### Films with (001) faces: surface energy and mean nearest-neighbour distance

Below are the surface energy and mean nearest-neighbour distance of 12 films with (001) faces. They come from PBEsol calculations in VASP.

```
crystal        crystal structure    film  surface energy (J/m²)  mean nearest-neighbour distance (Å)
K3SbS4(001)                I-43m  15.3 Å                    0.2                                 2.65
In(001)                      bcc  11.2 Å                    0.5                                 3.18
CoO(001)               rock salt   6.2 Å                    0.7                                 2.06
Sr2TiO4(001)              I4/mmm   6.3 Å                    0.7                                 2.15
YInN2(001)              I4_1/amd   7.0 Å                    1.1                                 2.30
NiP2(001)                   C2/c  14.5 Å                    1.8                                 2.17
Pd3Ir2(001)                 Immm   6.8 Å                    2.1                                 2.67
MnFe2Ni3(001)               P2/m  12.2 Å                    2.5                                 2.43
OsSi(001)                  P2_13   7.1 Å                    2.8                                 2.39
Fe(001)                      bcc   4.2 Å                    3.0                                 2.41
Mo(001)                      bcc   6.3 Å                    3.5                                 2.59
WMo(001)                  P2_1/m  10.3 Å                    3.7                                 2.58
```

In this table, mean nearest-neighbour distance and surface energy show no clear relation.